With CHGNet 0.3.0 in the chgnet package, the density and volume per atom were calculated for 9 crystals of four elements. The results are listed in the table. Unlike the other columns, the mean atomic mass is taken from the formula. No calculation is needed for it.

| crystal | structure | mean atomic mass (u) | density (g/cm³) | volume per atom (Å³) |
|---|---|---|---|---|
| InFeAgPd | F-43m | 96.24 | 9.54 | 16.759 |
| Mg2GaAgSe4 | Pmn2_1 | 67.76 | 4.26 | 26.432 |
| Ba2YTaO6 | Fm-3m | 64.05 | 6.82 | 15.586 |
| Hf2TiVN4 | P4mm | 63.98 | 10.03 | 10.597 |
| BaLaGaO4 | I4mm | 58.57 | 6.68 | 14.566 |
| TaVMoSi6 | P2 | 55.15 | 6.67 | 13.728 |
| Ti2VWSi8 | C222 | 46.27 | 5.67 | 13.560 |
| Sr2ZrTiO6 | Amm2 | 41.03 | 4.92 | 13.841 |
| LaTi2CuO6 | P4/mmm | 39.42 | 5.52 | 11.865 |

Of all entries, the volume per atom of Mg2GaAgSe4 is largest (26.432 Å³). That of Hf2TiVN4 is smallest (10.597 Å³). In most cases, a higher mean atomic mass goes with a larger volume per atom. Exceptions may occur. One exception is Hf2TiVN4 compared with Sr2ZrTiO6: Hf2TiVN4 has the higher mean atomic mass of the two (63.98 u against 41.03 u), yet its volume per atom is smaller (10.597 Å³ against 13.841 Å³). If only the 4 crystals that contain titanium are taken, the mean volume per atom is 12.466 Å³. For the others, the mean is 17.414 Å³.